We report the work function and density of states near the Fermi level of 12 films that contain aluminium, calculated at the PBE level with CP2K. All structures had previously been relaxed at the PBEsol level.

| crystal | crystal structure | film | work function (eV) | DOS within 0.2 eV of the Fermi level (states/eV per atom) |
|---|---|---|---|---|
| Al2Pt(111) | antifluorite | 13.6 Å | 4.204 | 0.458 |
| ZnAlIr4B4(110) | C2/m | 11.3 Å | 4.895 | 0.478 |
| Al4Cu5Ir(010) | C2/m | 4.0 Å | 4.495 | 0.582 |
| Al3NiRu2(100) | Cmmm | 8.2 Å | 4.900 | 0.625 |
| Ti2AlCo4Ag(100) | Cmmm | 6.0 Å | 4.231 | 0.650 |
| Al2CoPt(010) | Pmc2_1 | 15.5 Å | 4.871 | 0.722 |
| Al4CuRu(100) | I422 | 11.9 Å | 4.239 | 0.508 |
| Al6Ag(100) | C2/m | 13.0 Å | 4.254 | 0.430 |
| TiAlNiRu(110) | P4mm | 8.6 Å | 4.619 | 0.484 |
| CaLiAl4Si4(11-20) | – | 8 Å, Li at the surface | 4.983 | 0.423 |
| TaAlRu2(110) | P4/mmm | 6.5 Å | 4.829 | 0.731 |
| TiAlCoRh(110) | P4mm | 6.4 Å | 4.647 | 0.530 |

The highest density of states near the Fermi level in the table belongs to TaAlRu2(110) (0.731 states/eV per atom), the lowest to CaLiAl4Si4(11-20) (0.423 states/eV per atom). We see no systematic dependence of density of states near the Fermi level on work function here.